For this part of the report we calculated the density of states near the Fermi level, volume per atom and lattice parameter c of 10 crystals of space group P6/mmm using PW91 in GPAW, and the results are collected in the table.

```
crystal  DOS within 0.2 eV of the Fermi level (states/eV per atom)  volume per atom (Å³)   c (Å)
MnB2                                                         0.320                 7.602  2.9545
TiB2                                                         0.137                 8.560  3.2311
HfB2                                                         0.102                 9.974  3.4968
ScB2                                                         0.310                10.015  3.5209
HfBe5                                                        0.231                10.221  3.4454
ZrB2                                                         0.101                10.249  3.5406
ZrBe5                                                        0.256                10.417  3.4619
LaCu2                                                        0.646                20.978  3.8542
LaSi2                                                        0.707                21.772  4.3771
LaPb2                                                        0.728                32.218  3.6464
```

When we compare the lattice parameter c with the volume per atom, we see that a larger lattice parameter c usually comes with a larger volume per atom. HfB2 and HfBe5 depart from this pattern. The lattice parameter c is larger for HfB2 (3.4968 Å) than for HfBe5 (3.4454 Å), yet the volume per atom of HfB2, at 9.974 Å³, is smaller than the 10.221 Å³ found for HfBe5.

Likewise, for ScB2 and ZrBe5 the lattice parameter c is larger for ScB2 (3.5209 Å against 3.4619 Å), but the volume per atom does not go along with it: 10.015 Å³ for ScB2 is smaller than 10.417 Å³ for ZrBe5. Looking at the lattice parameter c, the two ends are LaSi2 (4.3771 Å) and MnB2 (2.9545 Å). Along TiB2 3.2311 Å, ZrB2 3.5406 Å, HfB2 3.4968 Å, where one element moves down its group of the periodic table, the lattice parameter c changes direction rather than rising or falling throughout.